Calculated band gap, ionisation energy and electron affinity of sheets that contain sulfur

For 10 sheets that contain sulfur, the band gap, ionisation energy and electron affinity were calculated with r2SCAN+D3(BJ), using GPAW. The values are collected below. All structures used here come from an earlier relaxation with PBE+D3(BJ).

| crystal | form | band gap (eV) | ionisation energy (eV) | electron affinity (eV) |
|---|---|---|---|---|
| GeSnSe2S2 | single layer | 0.5 | 6.082 | 5.61 |
| Sb2S3 | 3 layers | 0.5 | 5.589 | 5.07 |
| CaBiS2F | single layer | 1.0 | 5.002 | 4.04 |
| GeSnS4 | single layer | 1.2 | 6.796 | 5.58 |
| In2S3 | single layer | 1.4 | 7.232 | 5.83 |
| SnS2 | turned 180°, S over S | 1.8 | 7.060 | 5.28 |
| InS | turned 180°, S over S | 1.9 | 6.471 | 4.54 |
| Al2SeS | 2 layers | 2.1 | 6.087 | 4.02 |
| As2S3 | 2 layers | 2.2 | 5.765 | 3.57 |
| GaS | turned 180°, S over a hollow | 2.4 | 6.230 | 3.83 |

- Sorting by electron affinity roughly sorts by band gap as well, but in the opposite direction.
- This does not hold for In2S3 against Sb2S3. With 5.83 eV its electron affinity is larger than the 5.07 eV of Sb2S3, but its band gap is larger: 1.4 eV compared with 0.5 eV.
- CaBiS2F and Al2SeS have nearly the same electron affinity, 4.04 eV and 4.02 eV, yet their band gaps clearly differ: 1.0 eV and 2.1 eV.
- Of the crystals in the table, In2S3 has the largest electron affinity, 5.83 eV, and As2S3 the smallest, 3.57 eV.
- Averaged over the 3 crystals that contain tin, the electron affinity is 5.49 eV. Over the rest it is 4.41 eV.